# Crystals of space group P1 and their bulk modulus, Debye temperature, Young's modulus and longitudinal speed of sound

The bulk modulus, Debye temperature, Young's modulus and longitudinal speed of sound shown here for 18 crystals of space group P1 were obtained by calculation, with MACE-MPA-0 as the method and MACE as the program.

\begin{tabular}{lrrrr}
\hline
crystal & bulk modulus (GPa) & elastic Debye temperature (K) & Young's modulus (GPa) & longitudinal speed of sound (km/s) \\
\hline
ZrTi2Si3O12 & 16.62 & 270.4 & 28 & 3.5 \\
SiGe3Sn4N8 & 38.16 & 260.1 & 53 & 3.6 \\
GaInAg2TeSe3 & 40.56 & 170.2 & 36 & 3.3 \\
Cu2HgGeS4 & 41.62 & 203.0 & 39 & 3.4 \\
Si3GeP4SeO & 44.83 & 361.5 & 68 & 5.1 \\
HfV3Se8 & 50.92 & 231.0 & 61 & 3.6 \\
Mg2WMoH4O10 & 53.01 & 391.1 & 70 & 5.0 \\
La2B4BrClO8 & 61.92 & 375.2 & 79 & 5.0 \\
W2MoTeO12 & 76.45 & 494.5 & 174 & 5.6 \\
Mg3ZnCd2O6 & 95.07 & 363.6 & 85 & 5.4 \\
MgZn3Cd2O6 & 105.14 & 331.4 & 83 & 5.2 \\
Mg2Zn5CdO8 & 115.83 & 383.1 & 97 & 5.7 \\
AlGa6InO12 & 138.85 & 459.9 & 141 & 6.1 \\
Co3Cu2Ag2Rh & 139.75 & 310.1 & 126 & 4.6 \\
Ni2PtRuSi2Ge2 & 152.59 & 350.8 & 155 & 5.1 \\
Ru3OsGeSn3 & 152.92 & 331.2 & 192 & 4.7 \\
Zn4Si3GeN8 & 185.43 & 682.1 & 266 & 8.0 \\
Ta3NbV2N3 & 262.51 & 423.2 & 264 & 5.9 \\
\hline
\end{tabular}

Of all the crystals listed, Zn4Si3GeN8 has the highest longitudinal speed of sound (8.0 km/s) and GaInAg2TeSe3 the lowest (3.3 km/s). As a rule, though not a strict one, the crystals with a higher longitudinal speed of sound are also those with a higher Debye temperature. One exception is MgZn3Cd2O6 compared with Mg2WMoH4O10. Although the longitudinal speed of sound of MgZn3Cd2O6 is higher, at 5.2 km/s against 5.0 km/s, its Debye temperature of 331.4 K is lower than the 391.1 K of Mg2WMoH4O10. The mean longitudinal speed of sound is 6.1 km/s for the 4 crystals that contain zinc and 4.6 km/s for all the others.

Calculations of this kind do not show whether all of these crystals can be made, and some of them exist only on paper.